### A survey of maximum atomic spin moments in crystals of two elements

Listed below are 8 crystals of two elements together with their maximum atomic spin moments, as calculated with LDA (VWN) in FLEUR. Before these calculations, all structures were relaxed with PBEsol. Only the mean atomic mass is not a calculated quantity here. It is determined by the chemical formula.

| crystal | structure | max. spin moment of an atom (μB) | mean atomic mass (u) |
|---|---|---|---|
| Ni3Cu | Cu3Au type | 0.446 | 59.9 |
| TaCo | CsCl type | 0.609 | 119.9 |
| CoO | R-3m | 2.262 | 37.5 |
| FePd3 | P4/mmm | 3.240 | 93.8 |
| MnBi | NiAs type | 3.362 | 132.0 |
| MnF2 | rutile | 4.473 | 31.0 |
| TbH2 | fluorite | 5.869 | 53.6 |
| GdN | WC type | 6.897 | 85.6 |

Knowing the maximum atomic spin moment of a crystal here tells us little about its mean atomic mass, since the two do not appear to be related in any clear way. The maximum atomic spin moment spans a range from 0.446 μB for Ni3Cu to 6.897 μB for GdN.